Band gaps across crystals that contain oxygen

For 8 crystals that contain oxygen, the table gives the band gaps as calculated with PBE in CP2K 2026.2. The structures come from a prior relaxation with r2SCAN. The mean atomic mass is fixed by the formula and needs no calculation.

```
crystal     structure  mean atomic mass (u)  band gap (eV)
ZnSnO2           R-3m                    54          0.000
Ba2PbO4          Pbam                    78          1.318
BaTi2SnO6        Amm2                    45          1.768
NaLaSn2O6       I-42m                    50          1.868
NbAlO4          P-4m2                    31          2.150
Y2Ti2O7         Fd-3m                    35          2.829
SrCaZrSnO6      F-43m                    43          3.956
MgSiO3            R3c                    20          5.548
```

In most cases, the crystal with the higher mean atomic mass has the smaller band gap. The tendency does not hold for SrCaZrSnO6 and NbAlO4. With a mean atomic mass of 43 u, SrCaZrSnO6 exceeds NbAlO4 (31 u) in this respect, but its band gap of 3.956 eV is larger than that of NbAlO4, which is 2.150 eV. MgSiO3 has the largest band gap in the table (5.548 eV), and ZnSnO2 has the smallest band gap (0.000 eV). Band gaps calculated with PBE are usually smaller than measured ones. The results do not reveal which of these crystals can be produced. Several of them remain purely theoretical.